The table below lists the volume per atom, lattice parameter c and elastic constant C13 of 6 crystals with the rutile structure that contain oxygen, as calculated with SevenNet-0 in SevenNet.

| crystal | volume per atom (Å³) | c (Å) | C13 (GPa) |
|---|---|---|---|
| HfO2 | 12.72 | 3.2285 | 137.47 |
| SnO2 | 12.60 | 3.2420 | 128.67 |
| NbO2 | 12.22 | 2.9093 | 162.59 |
| IrO2 | 11.00 | 3.1853 | 247.04 |
| GeO2 | 9.75 | 2.9089 | 148.74 |
| SiO2 | 8.03 | 2.6945 | 201.58 |

A higher elastic constant C13 is, for the most part, accompanied by a smaller volume per atom. HfO2 departs from this trend. Its elastic constant C13 is higher than that of SnO2 (137.47 GPa against 128.67 GPa), yet its volume per atom is larger (12.72 Å³ against 12.60 Å³). IrO2 stands at the upper end of the range, with an elastic constant C13 of 247.04 GPa, and SnO2 at the lower end, with 128.67 GPa. In the series SiO2 201.58 GPa, GeO2 148.74 GPa, SnO2 128.67 GPa, a single element is replaced by the next one down its group, and the elastic constant C13 falls at each step.